This table holds distance to the site's neighbours, change in volume per atom and gap between filled and empty levels of 6 point defects in crystals that contain zinc, all worked out by calculation in the unnamed plane-wave code with PBEsol.

| crystal | crystal structure | defect | mean distance to neighbours (Å) | change in volume (%) | gap between filled and empty levels (eV) |
|---|---|---|---|---|---|
| ZnGa2O4 | spinel | Al-doped, cell of 28 atoms | 1.836 | 0.7 | 0.000 |
| ZnSb | Pbca | 6.25% Ga | 2.783 | 0.7 | 0.000 |
| Zn2CdHgSe2S2 | Pm | In-doped, cell of 32 atoms | 2.580 | 0.9 | 0.000 |
| ZnS | zinc blende | 3.7% Rh | 2.334 | 0.1 | 0.334 |
| ZnSiP2 | I-42d | 25% Sn | 2.477 | 4.6 | 1.189 |
| MgZnCd2S4 | P3m1 | Mn-doped, cell of 32 atoms | 2.416 | 0.4 | 1.227 |

There is no clear relation between the change in volume per atom and the gap between filled and empty levels in this table.